Table of volume per atom and maximum zone-centre phonon frequency without LO shift for crystals with the rock-salt structure

Table lists 8 crystals with the rock-salt structure with volume per atom and maximum zone-centre phonon frequency without LO shift, calculated with PET-OMat-S in UPET.

```
crystal	volume per atom (Å³)	max. phonon at Γ, no LO shift (cm⁻¹)
HfN	11.650	474.82
MnO	11.502	252.50
LuN	13.428	172.43
CaSe	26.570	169.24
YBi	31.858	131.87
PdTe	21.866	129.06
SrSe	31.325	126.58
AgCl	21.989	94.88
```

Where the volume per atom is larger, the maximum zone-centre phonon frequency without LO shift is mostly lower. Exception: YBi has the larger volume per atom (31.858 Å³ vs 21.989 Å³ for AgCl), but its maximum zone-centre phonon frequency without LO shift is higher (131.87 cm⁻¹ vs 94.88 cm⁻¹). One more deviation concerns CaSe and PdTe. Of the two, CaSe has the larger volume per atom, 26.570 Å³ to 21.866 Å³. Its maximum zone-centre phonon frequency without LO shift (169.24 cm⁻¹) is nevertheless higher than that of PdTe (129.06 cm⁻¹). Volume per atom is almost the same for HfN and MnO, 11.650 Å³ and 11.502 Å³. Maximum zone-centre phonon frequency without LO shift differs clearly: 474.82 cm⁻¹ and 252.50 cm⁻¹.